For 10 crystals with the zinc-blende structure, the Fermi velocity and density of states near the Fermi level were calculated with r2SCAN using VASP. The results are tabulated below. The calculations started from structures already relaxed with PBE. Mean atomic masses were taken from the formulas, not from the calculations.

```
crystal  mean Fermi velocity (×10⁵ m/s)  DOS within 0.2 eV of the Fermi level (states/eV per atom)  mean atomic mass (u)
VN                                  2.1                                                      1.111                    32
FeN                                 4.0                                                      0.557                    35
TiS                                 2.5                                                      1.291                    40
FeS                                 4.7                                                      0.730                    44
NbN                                 3.9                                                      0.669                    53
CrSe                                4.6                                                      0.638                    65
InSi                                7.0                                                      0.684                    71
PdSe                                6.2                                                      0.912                    93
CdSb                                5.9                                                      0.839                   117
GePb                                7.8                                                      0.163                   140
```

A higher Fermi velocity tended to go with a higher mean atomic mass in this table. One case ran the other way: InSi, with the higher Fermi velocity (7.0 ×10⁵ m/s against 5.9 ×10⁵ m/s for CdSb), had a mean atomic mass of 71 u, lower than the 117 u of CdSb. At the top of the range for Fermi velocity stood GePb with 7.8 ×10⁵ m/s, and at the bottom stood VN with 2.1 ×10⁵ m/s. The mean Fermi velocity was 3.3 ×10⁵ m/s among the 3 crystals that contain nitrogen and 5.5 ×10⁵ m/s among the rest.